### Calculated basal-plane Drude plasma energy and Poisson's ratio for crystals of three elements

Calculations with r2SCAN in the unnamed code gave the basal-plane Drude plasma energy and Poisson's ratio of the 9 crystals of three elements listed here.

```
crystal  structure  basal-plane Drude plasma energy (eV)  Poisson's ratio
PdPtSn2      P-3m1                                   8.0            0.361
NiAgSn2      P-3m1                                   7.1            0.316
CuAg2Sn      I-4m2                                   6.9            0.405
NiCu2Ag     I4/mmm                                   5.7            0.361
Al3CoCu       P3m1                                   5.1            0.220
TiAl2Cu      P-6m2                                   5.1            0.233
AlCo2W      P4/mmm                                   5.0            0.244
BaAlGe       P-6m2                                   3.8            0.187
TaCuW2        P4mm                                   3.5            0.313
```

As a tendency, the Poisson's ratio was higher for crystals with a higher basal-plane Drude plasma energy. Against this tendency, the Poisson's ratio of Al3CoCu (0.220) was lower than that of TaCuW2 (0.313), even though its basal-plane Drude plasma energy was higher (5.1 eV against 3.5 eV).